# Computed values of defect formation energy, maximum shift of a host atom and outward shift of the neighbours in oxygen vacancies

The table lists defect formation energy, maximum shift of a host atom and outward shift of the neighbours for 12 oxygen vacancies. All values were calculated with MACE-MPA-0 in MACE.

```
crystal	crystal structure	defect	defect formation energy (eV)	max. shift of a host atom (Å)	mean outward shift of neighbours (Å)
Sc4S3O3	R32	O vacancy, cell of 29 atoms	6.043	0.36	0.3
ZrHf2Si4SnO16	Immm	O vacancy (site 2 of 5), cell of 23 atoms	6.136	0.16	0.2
TaAsO5	P4/nmm	O vacancy (next to 2 Ta), cell of 27 atoms	4.487	0.18	0.1
La4Ti5Te3O24	P1	O vacancy (site 22 of 24), cell of 35 atoms	2.258	1.36	0.1
Zr3HfO8	I-42m	O vacancy (next to 1 Hf and 1 Zr), cell of 23 atoms	5.846	0.29	0.1
GeSn3O8	C2/m	O vacancy (site 1 of 3), cell of 35 atoms	3.775	0.37	0.1
Ba2LaTaO6	R-3	O vacancy, cell of 29 atoms	6.194	0.28	0.0
InGaZnO4	R3m	O vacancy (next to 1 Ga and 3 Zn), cell of 27 atoms	4.605	0.24	0.0
MgSO4	Cmcm	O vacancy (3-fold site), cell of 35 atoms	3.591	0.28	-0.1
NbRuO4	Cmmm	O vacancy (next to 1 Nb and 2 Ru), cell of 23 atoms	3.685	0.27	-0.2
Mg4SiGeO8	P3m1	O vacancy (site 1 of 4), cell of 27 atoms	4.482	0.24	-0.2
SrCaC2O6	Pmc2_1	O vacancy (site 1 of 4), cell of 39 atoms	5.057	0.79	-0.4
```

For the O vacancy in La4Ti5Te3O24, the maximum shift of a host atom is 1.36 Å. No other crystal in the table reaches this value. At the other end, the O vacancy in ZrHf2Si4SnO16 has the smallest maximum shift of a host atom, 0.16 Å. Knowing the defect formation energy of a crystal in this table says little about its maximum shift of a host atom. The defects considered here are neutral. Atoms removed or added are exchanged with the pure elements.